## Outward shift of the neighbours, defect formation energy and density of states near the Fermi level calculated for point defects in crystals that contain scandium

The following table gives the outward shift of the neighbours, defect formation energy and density of states near the Fermi level of 6 point defects in crystals that contain scandium, as calculated in the unnamed code with r2SCAN+rVV10.

| crystal | crystal structure | defect | mean outward shift of neighbours (Å) | defect formation energy (eV) | DOS within 0.4 eV of the Fermi level (states/eV per atom) |
|---|---|---|---|---|---|
| Sc2AlSi2 | P4/mbm | Si vacancy, cell of 29 atoms | -0.025 | 2.1 | 0.414 |
| ThSc3As4 | Pm-3m | Sc vacancy, cell of 31 atoms | 0.097 | 4.2 | 0.175 |
| Sc7P3 | P6_3mc | P vacancy, cell of 39 atoms | -0.030 | 0.7 | 0.923 |
| LiSc2Co | Heusler | Li-on-Sc antisite, cell of 32 atoms | -0.019 | 1.3 | 0.656 |
| Ba2ScPbO6 | Fm-3m | Ba vacancy, cell of 29 atoms | 0.099 | 10.7 | 0.881 |
| Sc8N5 | R-3m | Sc vacancy (site 3 of 4), cell of 51 atoms | 0.131 | 5.3 | 0.411 |

At the upper end of the defect formation energy values is the Ba vacancy in Ba2ScPbO6, with 10.7 eV. At the lower end is the P vacancy in Sc7P3, with 0.7 eV. In most cases, a higher defect formation energy goes together with a larger outward shift of the neighbours. Compare the Si vacancy in Sc2AlSi2 and the Li-on-Sc antisite in LiSc2Co: the defect formation energy is higher for the Si vacancy in Sc2AlSi2 (2.1 eV as opposed to 1.3 eV), yet the outward shift of the neighbours of the Si vacancy in Sc2AlSi2 is smaller, at -0.025 Å against -0.019 Å. For these defects, which are neutral, the energies are based on exchanging atoms with the pure elements.